The following table gathers calculated values of the energy above the bulk, mean nearest-neighbour distance and layer spacing for 8 sheets that contain tellurium. All of them come from LDA calculations carried out in SIESTA 5.4.2.

```
crystal        form  energy above the bulk (J/m²)  mean nearest-neighbour distance (Å)  layer spacing (Å)
PtTe       2 layers                          0.67                               2.6167             6.4996
MoTeS      2 layers                          0.49                               2.5104             6.4409
TiGePTe2   2 layers                          0.39                               2.6465             9.9427
InSnBiTe4  2 layers                          0.38                               3.0261            13.3992
HfTe2      3 layers                          0.37                               2.8451             6.5441
GaSbTeSe2  2 layers                          0.37                               2.7605             9.4185
MoTeSe     3 layers                          0.37                               2.6251             6.5446
WMoTe4     2 layers                          0.33                               2.7173             6.8772
```

There is a general tendency for the mean nearest-neighbour distance to be larger where the layer spacing is larger. The tendency breaks down for TiGePTe2 and HfTe2: TiGePTe2 has the larger layer spacing of the two (9.9427 Å against 6.5441 Å), yet its mean nearest-neighbour distance (2.6465 Å) is smaller than that of HfTe2 (2.8451 Å). The 3 crystals that contain molybdenum have a mean layer spacing of 6.6209 Å, the others one of 9.1608 Å.